Computed with PBE+D3(BJ) (VASP 6.6.1): defect formation energy and maximum shift of a host atom for 7 point defects in crystals that contain chlorine.

```
crystal,crystal structure,defect,defect formation energy (eV),max. shift of a host atom (Å)
HfTiN2Cl2,Pmm2,"Cl vacancy (next to 2 Ti), cell of 23 atoms",3.2,0.211
Ti2BrN2Cl,R3m,"Ti vacancy (site 2 of 2), cell of 23 atoms",10.4,0.190
Cd2Hg2I5Cl3,Pmm2,"I interstitial, cell of 25 atoms",0.9,1.966
ZrCl4,P2/c,"Cl vacancy (2-fold site), cell of 29 atoms",1.4,0.383
CuBiSCl2,Cmcm,"Bi interstitial, cell of 31 atoms",3.2,1.574
ZrCl3,P6_3/mcm,"O interstitial, cell of 25 atoms",-2.9,2.054
TiCl3,P6_3/mcm,"C interstitial, cell of 25 atoms",3.4,0.935
```

The Ti vacancy in Ti2BrN2Cl has the highest defect formation energy (10.4 eV), the O interstitial in ZrCl3 the lowest (-2.9 eV). A higher defect formation energy usually goes with a smaller maximum shift of a host atom. One exception is the Bi interstitial in CuBiSCl2. Its defect formation energy is higher than that of the Cl vacancy in ZrCl4 (3.2 eV vs 1.4 eV), but its maximum shift of a host atom is larger (1.574 Å vs 0.383 Å). The defect formation energy averages 5.7 eV over the 3 crystals that contain titanium and 0.7 eV over the rest.

Energies refer to neutral defects, and the pure elements serve as the reservoir for exchanged atoms.